The table lists the Young's modulus, density, mean nearest-neighbour distance and bulk modulus of 11 crystals of space group F-43m that contain oxygen. The values were calculated with SevenNet-0 in SevenNet 0.13.0.

| crystal | Young's modulus (GPa) | density (g/cm³) | mean nearest-neighbour distance (Å) | bulk modulus (GPa) |
|---|---|---|---|---|
| SiCO4 | 180.1 | 2.1 | 1.4161 | 195 |
| TiSiO4 | 68.6 | 1.9 | 1.6618 | 118 |
| HfSiO4 | 61.5 | 3.2 | 1.6835 | 116 |
| ZrSiO4 | 54.6 | 2.1 | 1.6908 | 107 |
| ZnAl4CuO8 | 193.8 | 4.4 | 1.9382 | 183 |
| ZnCuO2 | 66.1 | 5.5 | 1.9760 | 128 |
| MgZnGa4O8 | 169.6 | 5.5 | 2.0044 | 161 |
| CaMgRh4O8 | 47.9 | 5.8 | 2.0877 | 153 |
| InAgIr4O8 | 28.6 | 10.0 | 2.1005 | 111 |
| KNaNbSbO6 | 248.9 | 4.8 | 2.1720 | 161 |
| BaNaHfNbO6 | 208.8 | 6.3 | 2.2069 | 168 |

- The table shows a tendency. The larger the mean nearest-neighbour distance, the higher the density, in most cases.
- KNaNbSbO6 and CaMgRh4O8 are an exception. KNaNbSbO6 has the larger mean nearest-neighbour distance (2.1720 Å against 2.0877 Å). Yet its density is lower, at 4.8 g/cm³ against 5.8 g/cm³.
- Down the group, the density rises at each step: TiSiO4 1.9 g/cm³, ZrSiO4 2.1 g/cm³, HfSiO4 3.2 g/cm³.